### Calculated minimum direct gap, surface energy and electron affinity for films with (110) faces

The minimum direct gap, surface energy and electron affinity of 8 films with (110) faces were calculated with PBE+D4 in CP2K 2026.2 and are gathered in the table that follows.

```
crystal,crystal structure,film,minimum direct gap (eV),surface energy (J/m²),electron affinity (eV)
GaP(110),zinc blende,5.8 Å,0.9,1.136,4.913
CdSe(110),zinc blende,10.9 Å,1.3,0.452,4.434
SrCaSbI(110),P4/mmm,9.9 Å,0.5,0.375,3.056
CaSO4(110),F-43m,9.0 Å,3.9,0.428,2.633
SrH2(110),fluorite,10.4 Å,1.4,0.628,1.773
LiH(110),rock salt,12.6 Å,3.1,0.918,1.216
KCl(110),CsCl type,10.9 Å,4.2,0.266,1.215
RbH(110),rock salt,12.6 Å,2.6,0.333,0.754
```

Of the crystals in the table, GaP(110) has the largest electron affinity, at 4.913 eV, and RbH(110) has the smallest, at 0.754 eV. On the whole, the electron affinity runs against the minimum direct gap. Where the minimum direct gap is larger, the electron affinity is usually smaller. Among the crystals that break the pattern are CaSO4(110) and RbH(110), where a larger minimum direct gap for CaSO4(110) (3.9 eV against 2.6 eV) goes with a larger electron affinity (2.633 eV against 0.754 eV). Taking only the 3 crystals that contain hydrogen, the electron affinity averages 1.248 eV, whereas the others average 3.250 eV.